For 12 crystals of space group Fmm2 that contain arsenic, the band gap and density were calculated with PBEsol, using VASP, and are given below.

| crystal | band gap (eV) | density (g/cm³) |
|---|---|---|
| Al3GaAs2N2 | 0.000 | 4.307 |
| Zn2SnPbSb2As2 | 0.000 | 6.159 |
| MgVAs | 0.000 | 4.970 |
| AlIn3As2P2 | 0.591 | 4.778 |
| Ga6Cu2AsP3Te4 | 0.245 | 5.380 |
| Al2GaInSb2As2 | 0.229 | 4.842 |
| Ga2In2AsN3 | 0.000 | 6.404 |
| Cd2SiSnAs4 | 0.000 | 5.388 |
| Al2Ga2SbAs2P | 0.740 | 4.380 |
| Al8Sb7As | 1.038 | 4.169 |
| Al2In2SbAs3 | 0.430 | 4.863 |
| Al2Ga2AsN3 | 0.551 | 4.861 |

The highest density in the table, 6.404 g/cm³, was found for Ga2In2AsN3. The lowest, 4.169 g/cm³, was found for Al8Sb7As. In most cases, a higher density went with a smaller band gap. The tendency did not hold for Al2In2SbAs3 and Al3GaAs2N2. Al2In2SbAs3 had a density of 4.863 g/cm³ and a band gap of 0.430 eV, while Al3GaAs2N2 had 4.307 g/cm³ and 0.000 eV, so the higher density came with the larger band gap.